Calculated defect formation energy and maximum shift of a host atom of point defects in crystals that contain antimony

What follows is a table of 9 point defects in crystals that contain antimony with their defect formation energy and maximum shift of a host atom, each value calculated with PBEsol in VASP.

| crystal | crystal structure | defect | defect formation energy (eV) | max. shift of a host atom (Å) |
|---|---|---|---|---|
| In3Bi2Sb | Pmm2 | In interstitial, cell of 25 atoms | 1.03 | 1.585 |
| Al4Sb3P | P-43m | Sb interstitial, cell of 33 atoms | 2.78 | 1.162 |
| Ga2SbP | P3m1 | Ga vacancy (next to 1 P and 3 Sb), cell of 35 atoms | 1.23 | 0.453 |
| In4Sb2AsP | P3m1 | Sb-on-P antisite, −0.75% biaxial strain in the (0001) plane, cell of 32 atoms | 0.22 | 0.276 |
| Na6HgSb | P-6m2 | O interstitial, cell of 25 atoms | -3.64 | 0.273 |
| RuSb2 | Pnnm | Ru-on-Sb antisite, cell of 24 atoms | 4.37 | 0.265 |
| In3SbP2 | I-4m2 | Sb-on-P antisite, cell of 30 atoms | 0.31 | 0.248 |
| GeSb2Te4 | R-3m | Sb vacancy, cell of 27 atoms | 0.67 | 0.236 |
| Al2InSb3 | P3m1 | Al-on-Sb antisite (site 2 of 6), cell of 36 atoms | 1.67 | 0.199 |

No crystal in the table has a maximum shift of a host atom above that of the In interstitial in In3Bi2Sb, which is 1.585 Å, or below that of the Al-on-Sb antisite in Al2InSb3, which is 0.199 Å. I looked for a link between the maximum shift of a host atom and the defect formation energy, but within this table there is none that stands out. The Sb-on-P antisite in In4Sb2AsP and the O interstitial in Na6HgSb have nearly the same maximum shift of a host atom, 0.276 Å and 0.273 Å, yet their defect formation energies differ clearly, at 0.22 eV and -3.64 eV.

All defects here are neutral, with energies given for atoms exchanged with the pure elements.